### Calculated effective electron mass and elastic constant C13 of crystals of two elements

Table 1 lists the effective electron mass and elastic constant C13 of 8 crystals of two elements. I calculated all values with PBE in SIESTA.

```
crystal          electron mass (mₑ)  C13 (GPa)
HfO2 (P4_2/nmc)                 0.8      58.17
AlF3 (R-3c)                     0.6      27.06
BaO2 (I4/mmm)                   0.6      32.91
GaF3 (R-3c)                     0.5      36.89
ZrO2 (P4_2/nmc)                 0.8      53.16
BN (wurtzite)                   0.4      57.26
MgSe (wurtzite)                 0.2      32.42
Si3N4 (P6_3/m)                  0.5      94.45
```

Although the elastic constant C13 is almost equal for BaO2 (32.91 GPa) and MgSe (32.42 GPa), the effective electron mass is 0.6 mₑ for the former and 0.2 mₑ for the latter. I see no systematic connection between the effective electron mass and the elastic constant C13 in these data. Of the crystals in the table, 3 contain oxygen. Their effective electron mass averages 0.7 mₑ, against 0.4 mₑ for all others.